## Table of substitution energy and maximum gap near the Fermi level: indium-doped crystals

This table covers 11 indium-doped crystals. Their substitution energy and maximum gap near the Fermi level come from PBE calculations run in GPAW.

| crystal | crystal structure | defect | substitution energy (eV) | max. gap near the Fermi level (eV) |
|---|---|---|---|---|
| Cu2ZnSnS4 | I-4 | In-doped, cell of 32 atoms | -0.30 | 0.272 |
| GaS | – | In-doped, sheet, cell of 36 atoms | 0.33 | 2.234 |
| Cd2SeS | P3m1 | In-doped, cell of 36 atoms | 0.69 | 0.500 |
| ZnCd3Se2S2 | Pm | In-doped, cell of 32 atoms | 0.78 | 0.576 |
| CdTe | zinc blende | In-doped, cell of 32 atoms | 0.91 | 0.459 |
| CdZnS2 | P-4m2 | In-doped, −1.5% biaxial strain in the (001) plane, cell of 32 atoms | 1.11 | 1.163 |
| TiPtGe | half-Heusler | In-doped, cell of 24 atoms | 1.19 | 0.736 |
| GePbB2O6 | R-3 | In-doped, cell of 40 atoms | 1.22 | 1.694 |
| Ge3N4 | I-43d | In-doped, cell of 28 atoms | 1.93 | 1.234 |
| SnSe2O6 | Pa-3 | In-doped, cell of 36 atoms | 1.96 | 2.695 |
| CaCdF4 | R-3m | In-doped, cell of 24 atoms | 5.84 | 3.355 |

Where the substitution energy is higher, the maximum gap near the Fermi level is usually larger too. In-doped TiPtGe and In-doped GaS run against this tendency: In-doped TiPtGe has the higher substitution energy (1.19 eV against 0.33 eV), yet its maximum gap near the Fermi level is smaller, 0.736 eV against 2.234 eV. Of the crystals listed, 3 contain zinc. Their mean maximum gap near the Fermi level is 0.670 eV, while that of the others is 1.613 eV.

The energies describe neutral defects, with atoms exchanged with the pure elements.